### Maximum gap near the Fermi level, outward shift of the neighbours and maximum shift of a host atom of point defects in crystals that contain antimony

The maximum gap near the Fermi level, outward shift of the neighbours and maximum shift of a host atom of 16 point defects in crystals that contain antimony are given in the table. All of them were obtained from calculations with rev-vdW-DF2 in VASP.

| crystal | crystal structure | defect | max. gap near the Fermi level (eV) | mean outward shift of neighbours (Å) | max. shift of a host atom (Å) |
|---|---|---|---|---|---|
| Ge2Sb2Te5 | P-3m1 | Ge-on-Sb antisite, cell of 36 atoms | 0.30 | -0.05 | 0.2 |
| Ge2SbAsTe5 | P3m1 | Ge vacancy (site 2 of 2), cell of 35 atoms | 0.36 | -0.05 | 0.4 |
| BiSb3Te3Se3 | Cm | Sb vacancy (next to 4 Se and 2 Te), cell of 29 atoms | 0.22 | 0.08 | 0.5 |
| Bi2Sb2Te3S3 | R3m | Te-on-S antisite (site 3 of 3), cell of 30 atoms | 0.31 | 0.12 | 0.1 |
| GeSb2Se4 | R3m | Sb-on-Ge antisite, cell of 28 atoms | 0.29 | 0.07 | 0.1 |
| SnSb2Te2S2 | R3m | Sn vacancy, cell of 27 atoms | 0.36 | 0.12 | 0.1 |
| GeBiSb3Te7 | P3m1 | Te vacancy (site 4 of 7), cell of 35 atoms | 0.29 | -0.07 | 0.4 |
| Sb4Te2Se3S | Cm | S-on-Se antisite (site 1 of 3), cell of 30 atoms | 0.48 | -0.04 | 0.1 |
| ScGe2SbTe5 | P3m1 | Ge vacancy (site 1 of 2), cell of 35 atoms | 0.50 | -0.05 | 0.3 |
| Bi3SbTe4S2 | R3m | Te-on-Bi antisite (site 1 of 3), cell of 30 atoms | 0.21 | -0.06 | 0.2 |
| BiSbTe2Se | R3m | Sb vacancy (site 1 of 2), cell of 29 atoms | 0.21 | -0.07 | 0.2 |
| SnBiSbTe4 | R3m | Bi-on-Sb antisite, cell of 28 atoms | 0.25 | 0.05 | 0.1 |
| YGe2SbTe5 | P3m1 | Te vacancy (next to 3 Ge and 3 Sb), cell of 35 atoms | 0.29 | -0.07 | 0.3 |
| GeSb2Te2Se2 | R3m | Sb vacancy (next to 6 Se), cell of 27 atoms | 0.34 | 0.05 | 0.4 |
| BiSbTe2S | Cm | Sb vacancy (6-fold site), cell of 29 atoms | 0.53 | -0.07 | 0.2 |
| Sb4Se3S3 | P2_1/m | Sb vacancy (next to 3 S and 3 Se), cell of 39 atoms | 0.90 | 0.03 | 0.5 |

In this table the outward shift of the neighbours and the maximum gap near the Fermi level show no clear relation to each other. Among the 6 crystals that contain sulfur, the maximum gap near the Fermi level averages 0.47 eV, while the other crystals average 0.30 eV.